## Overview of the calculated densities of states near the Fermi level of crystals that contain silicon

Listed below are the densities of states near the Fermi level of 16 crystals that contain silicon, as calculated with optB88-vdW in CP2K 2026.2. The geometries used here had been obtained beforehand by relaxation with PBEsol. No calculation is required for the mean atomic mass, which is determined by the formula.

\begin{tabular}{lrr}
\hline
crystal & mean atomic mass (u) & DOS within 0.2 eV of the Fermi level (states/eV per atom) \\
\hline
Ti3TaSi4 (Pmmm) & 54.6 & 0.56 \\
CePt2Si2 (P4/nmm) & 117.3 & 0.79 \\
W2MoSi6 (I4/mmm) & 70.2 & 0.09 \\
Pt2SiGe (Pmn2\_1) & 122.7 & 0.23 \\
ZrTiSi4 (Amm2) & 41.9 & 0.22 \\
WMoSi4 (C2/m) & 65.4 & 0.08 \\
Ni4SiGe3 (Pm) & 60.1 & 0.29 \\
TiTaSi4 (F222) & 56.9 & 0.25 \\
TiSi2 (Cmcm) & 34.7 & 0.26 \\
TiIrSi2 (Pmc2\_1) & 74.1 & 0.61 \\
PtSi (Pnma) & 111.6 & 0.23 \\
NiSi (Pnma) & 43.4 & 0.26 \\
TiSi2 (P6\_222) & 34.7 & 0.43 \\
Zr2SiGe (Pmn2\_1) & 70.8 & 0.24 \\
Co2NiSi6 (P-3m1) & 38.3 & 0.23 \\
NiSi2 (fluorite) & 38.3 & 0.29 \\
\hline
\end{tabular}

Within this set, the density of states near the Fermi level cannot be inferred from the mean atomic mass, as no clear trend connects the two. The density of states near the Fermi level is highest for CePt2Si2 (0.79 states/eV per atom) and lowest for WMoSi4 (0.08 states/eV per atom).